Calculations with PET-OMat-S in UPET 0.3.1 were carried out for 11 crystals that contain scandium, and the resulting maximum zone-centre phonon frequency without LO shift and mean nearest-neighbour distance are tabulated below.

| crystal | max. phonon at Γ, no LO shift (cm⁻¹) | mean nearest-neighbour distance (Å) |
|---|---|---|
| Sc4Ga2PtIr (R-3m) | 242.8 | 2.8484 |
| Sc3Al3Ga2Ir (P-62m) | 359.0 | 2.6754 |
| ScAl5N6 (P3m1) | 822.5 | 1.9210 |
| ScIn2N3 (Immm) | 495.5 | 2.2969 |
| Y3Sc2GaN6 (P3m1) | 594.2 | 2.3208 |
| Sc2BN3 (C2/m) | 1208.4 | 1.7722 |
| ScGaN2 (P3m1) | 610.4 | 2.0057 |
| Y3Sc2Al3N8 (Cm) | 723.7 | 2.0230 |
| ScTaPd2Ge2 (R3m) | 239.1 | 2.5985 |
| ScHf3Ti4Si8 (Pm) | 414.4 | 2.5336 |
| BaSc2ZrO6 (P4/mmm) | 806.4 | 2.1585 |

At one end of the range lies Sc4Ga2PtIr, whose mean nearest-neighbour distance of 2.8484 Å is the largest in the table. At the other end lies Sc2BN3, with 1.7722 Å. As a rule, though not without exceptions, the mean nearest-neighbour distance is smaller for those crystals whose maximum zone-centre phonon frequency without LO shift is higher. If BaSc2ZrO6 is compared with ScGaN2, the tendency is seen to be reversed. The maximum zone-centre phonon frequency without LO shift of BaSc2ZrO6 (806.4 cm⁻¹) is higher than that of ScGaN2 (610.4 cm⁻¹), whereas its mean nearest-neighbour distance (2.1585 Å) is larger than that of ScGaN2 (2.0057 Å).